For 14 crystals of space group Pmm2 that contain phosphorus, the density and volume per atom were calculated with MACE-MPA-0+D3(BJ). The calculations were performed with MACE, and the results are collected in the table.

```
crystal      density (g/cm³)  volume per atom (Å³)
Al2In2Bi3P               6.3                31.110
In4BiSbP2                5.7                30.961
GaInAsP                  5.0                24.328
Al2In2Sb3P               4.9                29.022
AlIn3As2P2               4.7                25.635
Al2Ga4Sb3P3              4.6                24.027
Al2In2As3P               4.5                24.749
Al4Sb3P                  4.0                26.282
Al6Sb2As3P               3.8                24.060
Al2Ga4AsP5               3.8                20.641
Al2GaInP4                3.5                21.549
Al4As3P                  3.4                22.057
GaB3PN3                  3.0                12.027
GaB3P2N2                 2.9                13.626
```

The highest density in the table is found for Al2In2Bi3P, at 6.3 g/cm³, and the lowest for GaB3P2N2, at 2.9 g/cm³. Where the volume per atom is larger, the density is mostly higher too.

An exception to this trend is Al4Sb3P: its volume per atom is larger than that of GaInAsP (26.282 Å³ vs 24.328 Å³), yet its density is lower (4.0 g/cm³ vs 5.0 g/cm³). Density was obtained as the mean atomic mass over the volume per atom. For masses in u and volumes in Å³, the quotient is multiplied by 1.6605 to give g/cm³. Among the crystals in the table, 7 contain indium. Their mean density is 4.9 g/cm³, while that of the others is 3.6 g/cm³.